## Results for crystals of four elements: density, volume per atom and formation energy

For 12 crystals of four elements, we calculated the density, volume per atom and formation energy with LDA, using VASP 6.6.1. The results are collected in the table.

```
crystal	structure	density (g/cm³)	volume per atom (Å³)	formation energy (eV/atom)
In4TeSe2S	P3m1	5.7	28.5	-0.4333
CaMoTe2Cl	I-4m2	5.2	27.2	-0.6522
GaIn5As5P	Pm	5.6	26.1	-0.2158
Al5SbAs2P2	R3m	3.4	22.7	-0.4116
HfTiTa2Si4	Pmm2	9.4	15.5	-0.4101
W2MoSiGe5	C2	10.9	14.4	-0.0867
Ba2TiRuO6	P4/mmm	7.0	12.3	-2.8762
Zr2HfCN2	I4/mmm	9.4	11.8	-1.8335
HfTi3AlN3	P-3m1	7.1	11.4	-1.7798
YSc2AlO6	R3	4.6	10.8	-3.7940
Ti2NbWO8	Pm	6.5	10.7	-3.0309
TaAlGe2O8	I-4m2	6.5	10.3	-2.5467
```

The largest volume per atom in the table belongs to In4TeSe2S and the smallest volume per atom to TaAlGe2O8. Crystals with a higher formation energy tend to have a larger volume per atom as well. One exception is W2MoSiGe5, whose formation energy of -0.0867 eV/atom is higher than the -0.4333 eV/atom of In4TeSe2S, whilst its volume per atom, 14.4 Å³, is smaller than 28.5 Å³. If you split the table into the 4 crystals that contain oxygen and the rest, the mean volume per atom is 11.0 Å³ for the first group and 19.7 Å³ for the second.